The following table gives calculated ionisation energy, band gap and electron affinity for 13 films that contain nitrogen. The calculations used HSE03 as implemented in VASP 6.6.1. All structures had been relaxed with PBE prior to the calculations reported here.

| crystal | crystal structure | film | ionisation energy (eV) | band gap (eV) | electron affinity (eV) |
|---|---|---|---|---|---|
| YScN2(110) | P4/mmm | 9.5 Å | 3.60 | 0.9 | 2.7 |
| SrSnN2(100) | P4/nmm | 4.0 Å | 3.91 | 1.1 | 2.8 |
| ScN(001) | – | 14 Å, Sc at the surface | 3.95 | 0.8 | 3.2 |
| GaAlN2(10-10) | R-3m | 5.1 Å | 4.15 | 0.3 | 3.9 |
| ScInN2(110) | P4/mmm | 9.2 Å | 4.19 | 0.6 | 3.6 |
| Sc2Al3GaN6(100) | C2/m | 13.6 Å | 4.25 | 1.5 | 2.7 |
| Al2In2P3N(11-20) | – | 8 Å, N at the surface | 5.46 | 1.4 | 4.1 |
| AlBN2(11-20) | R3m | 7.2 Å | 5.51 | 2.8 | 2.7 |
| MgSnN2(11-20) | P3m1 | 6.9 Å | 5.76 | 1.1 | 4.6 |
| In2PN(11-20) | P3m1 | 3.9 Å | 5.80 | 2.2 | 3.6 |
| AlN(110) | zinc blende | 4.7 Å | 5.84 | 2.5 | 3.3 |
| SiGeN2O(010) | Cm | 4.5 Å | 6.92 | 1.5 | 5.4 |
| BN(110) | zinc blende | 6.4 Å | 7.33 | 3.4 | 4.0 |

Among the crystals listed, BN(110) has the highest ionisation energy, at 7.33 eV, and YScN2(110) the lowest ionisation energy, at 3.60 eV. A larger band gap tends to go with a higher ionisation energy, although not in every case.

One departure from the trend concerns AlBN2(11-20) and SiGeN2O(010). The band gap is 2.8 eV for AlBN2(11-20) and 1.5 eV for SiGeN2O(010), while the ionisation energy is 5.51 eV and 6.92 eV respectively, so the ionisation energy of AlBN2(11-20) is lower. The 4 crystals that contain scandium have a mean ionisation energy of 4.00 eV. For the others, the mean is 5.63 eV.